### Crystals with the wurtzite structure and their calculated mean nearest-neighbour distance, band gap and lattice parameter c

Below are calculated values of the mean nearest-neighbour distance, band gap and lattice parameter c for 10 crystals with the wurtzite structure, obtained with revPBE in SIESTA.

| crystal | mean nearest-neighbour distance (Å) | band gap (eV) | c (Å) |
|---|---|---|---|
| AlSb | 2.715 | 1.01 | 7.28 |
| MoN | 1.995 | 0.00 | 6.26 |
| NbN | 1.994 | 0.00 | 6.04 |
| HgO | 2.291 | 0.00 | 5.95 |
| InN | 2.213 | 0.00 | 5.87 |
| VN | 1.877 | 0.00 | 5.50 |
| ZnO | 2.010 | 1.06 | 5.30 |
| GaN | 1.986 | 1.65 | 5.29 |
| AlN | 1.908 | 4.09 | 5.04 |
| BN | 1.572 | 5.41 | 4.23 |

The band gap drops steadily along BN 5.41 eV, AlN 4.09 eV, GaN 1.65 eV, InN 0.00 eV, as one element is replaced by the next heavier member of its group. On the whole, crystals with a larger lattice parameter c tend to have a smaller band gap, although the trend is not without exceptions. AlSb and HgO run against this tendency. Although the lattice parameter c of AlSb is larger, 7.28 Å as against 5.95 Å, its band gap (1.01 eV) is larger than that of HgO (0.00 eV).